**Ionisation energy and minimum direct gap of films with (100) faces**

Each of the 6 films with (100) faces in this table has its ionisation energy and minimum direct gap from an LDA calculation run in CP2K. All geometries had first been relaxed with r2SCAN, a different method from the one used here.

| crystal | crystal structure | film | ionisation energy (eV) | minimum direct gap (eV) |
|---|---|---|---|---|
| Zn5SeS4(100) | Imm2 | 7.7 Å | 6.014 | 2.24 |
| LaCuSO(100) | P4/nmm | 5.9 Å | 3.804 | 1.35 |
| SiGe2(100) | Imma | 7.9 Å, H-capped | 4.284 | 1.26 |
| GaAlAs2(100) | Pmn2_1 | 8.1 Å | 5.236 | 1.16 |
| SiSn(100) | Imm2 | 8.4 Å, H-capped | 4.571 | 1.16 |
| In5Sb3P2(100) | Imm2 | 6.6 Å | 5.021 | 0.53 |

In5Sb3P2(100) has the smallest minimum direct gap in the set, 0.53 eV, while that of Zn5SeS4(100) is the largest, at 2.24 eV. In this table, ionisation energy and minimum direct gap show no clear relation.